**Data: effective electron mass and effective hole mass of crystals that contain indium**

The following 6 crystals that contain indium are listed with their effective electron mass and effective hole mass, as calculated in VASP with PW91. The crystal structures were relaxed beforehand with PBE.

```
crystal              electron mass (mₑ)  hole mass (mₑ)
Al2GaInN4 (P-4m2)                 0.199            0.46
In2Tl2IBr2Cl (P4mm)               0.200            0.43
Cs2InSbBrCl5 (I4mm)               0.245            0.13
CsInSO (Pmm2)                     0.292            1.21
Al2GaInSb4 (P-4m2)                0.026            0.06
Al3InO6 (Cm)                      0.340            2.92
```

In most cases, the larger the effective hole mass, the larger the effective electron mass. The tendency does not hold for Al2GaInN4 and Cs2InSbBrCl5. Although the effective hole mass of Al2GaInN4 (0.46 mₑ) is larger than that of Cs2InSbBrCl5 (0.13 mₑ), its effective electron mass (0.199 mₑ) is smaller than that of Cs2InSbBrCl5 (0.245 mₑ). Of the crystals listed, Al3InO6 has the largest effective hole mass and Al2GaInSb4 the smallest.